Computed transverse speed of sound and entropy at 298 K of crystals that contain indium

Listed are 16 crystals that contain indium with their transverse speed of sound and entropy at 298 K, all calculated with PET-OMAD-S as implemented in UPET.

```
crystal                transverse speed of sound (km/s)  entropy at 298 K (J/(K·mol of atoms))
In2CdTe4 (I-4)                                     1.52                                     47
InAs (wurtzite)                                    2.09                                     40
Sc6In2CN (Fm-3m)                                   4.10                                     26
Ga3InSb4 (P-4m2)                                   2.05                                     41
InB3N4 (P-43m)                                     5.45                                     10
AlIn3P4 (P-4m2)                                    2.78                                     30
AlGaInAs3 (Imm2)                                   2.48                                     34
In2Pt (antifluorite)                               1.56                                     43
AlIn2Sb2As (I-4m2)                                 2.16                                     39
InAlN2 (Cm)                                        3.68                                     17
GaInP2 (P-4m2)                                     2.77                                     30
VInO4 (Cmcm)                                       2.98                                     20
AlInP2 (R3m)                                       3.03                                     27
Al2InP3 (Imm2)                                     3.33                                     25
AlInF6 (R-3)                                       2.96                                     22
InNiBi (half-Heusler)                              1.75                                     42
```

The entropies at 298 K span 10 J/(K·mol of atoms) (InB3N4) to 47 J/(K·mol of atoms) (In2CdTe4). A higher entropy at 298 K generally goes with a lower transverse speed of sound across these crystals. Sc6In2CN and VInO4 go against this tendency: Sc6In2CN has the higher entropy at 298 K (26 J/(K·mol of atoms) against 20 J/(K·mol of atoms)), yet its transverse speed of sound is higher (4.10 km/s against 2.98 km/s). The mean entropy at 298 K is 18 J/(K·mol of atoms) for the 3 crystals that contain nitrogen and 34 J/(K·mol of atoms) for all others.